**Results for point defects in crystals that contain niobium: outward shift of the neighbours, maximum shift of a host atom and density of states near the Fermi level**

This table holds calculated outward shift of the neighbours, maximum shift of a host atom and density of states near the Fermi level for 6 point defects in crystals that contain niobium. The calculations were done in Quantum ESPRESSO at the LDA level.

| crystal | crystal structure | defect | mean outward shift of neighbours (Å) | max. shift of a host atom (Å) | DOS within 0.4 eV of the Fermi level (states/eV per atom) |
|---|---|---|---|---|---|
| Nb2W2Mo | I4/mmm | Mo-on-Nb antisite, cell of 25 atoms | 0.0 | 0.020 | 0.495 |
| Hf3Nb2Ga3 | P6_3/mcm | Nb vacancy, cell of 31 atoms | -0.1 | 0.069 | 0.676 |
| Nb5Ge3 | I4/mcm | Ge vacancy (10-fold site), cell of 31 atoms | 0.0 | 0.069 | 0.483 |
| HfTaNb2N4 | Pmm2 | Hf vacancy, cell of 31 atoms | 0.1 | 0.080 | 0.302 |
| BaNbO3 | P6_3/mmc | Ba vacancy (site 1 of 2), cell of 29 atoms | 0.0 | 0.160 | 0.249 |
| NbWO4 | Cmmm | W vacancy, cell of 23 atoms | 0.1 | 0.260 | 0.325 |

The highest density of states near the Fermi level in the table belongs to the Nb vacancy in Hf3Nb2Ga3, at 0.676 states/eV per atom. The lowest belongs to the Ba vacancy in BaNbO3, at 0.249 states/eV per atom. As a rule, the maximum shift of a host atom is smaller where the density of states near the Fermi level is higher, though the rule is not strict. The tendency does not hold for the Nb vacancy in Hf3Nb2Ga3 and the Mo-on-Nb antisite in Nb2W2Mo. With 0.676 states/eV per atom against 0.495 states/eV per atom, the Nb vacancy in Hf3Nb2Ga3 has the higher density of states near the Fermi level, but with 0.069 Å against 0.020 Å, its maximum shift of a host atom is larger.